UPET 0.3.1 calculations with PET-OMat-S+D3(BJ) gave the lattice parameter a, shear modulus and elastic constant C33 of the 12 crystals of space group R3m that contain nitrogen set out in the table.

| crystal | a (Å) | shear modulus (GPa) | C33 (GPa) |
|---|---|---|---|
| ZnSiN2 | 3.05 | 92.18 | 365.9 |
| Sc4Al2GaN7 | 3.07 | 133.41 | 447.9 |
| CdSiN2 | 3.12 | 61.95 | 381.0 |
| YSc4Al2N7 | 3.13 | 138.06 | 441.8 |
| Sc2GaIn2N5 | 3.21 | 98.13 | 344.4 |
| Y2Sc3In2N7 | 3.30 | 109.40 | 336.3 |
| Y2Sc2InN5 | 3.32 | 114.96 | 344.4 |
| YScIn2N4 | 3.32 | 102.75 | 319.1 |
| Ga3In2N5 | 3.33 | 78.96 | 324.0 |
| Hf2BrN2Cl | 3.58 | 15.57 | 31.8 |
| Zr2BrN2Cl | 3.62 | 22.46 | 40.8 |
| LaNbN2Cl2 | 3.78 | 14.53 | 44.4 |

On the whole, crystals with a higher elastic constant C33 have a smaller lattice parameter a. The tendency is not without exceptions. It does not hold for YSc4Al2N7 against ZnSiN2: elastic constant C33 441.8 GPa against 365.9 GPa, but lattice parameter a 3.13 Å against 3.05 Å, so the lattice parameter a of YSc4Al2N7 is larger. LaNbN2Cl2 and Hf2BrN2Cl are a further exception: LaNbN2Cl2 has the higher elastic constant C33 (44.4 GPa against 31.8 GPa), yet its lattice parameter a is larger, at 3.78 Å against 3.58 Å. Splitting the table, the 3 crystals that contain chlorine average 39.0 GPa in elastic constant C33, and the rest average 367.2 GPa.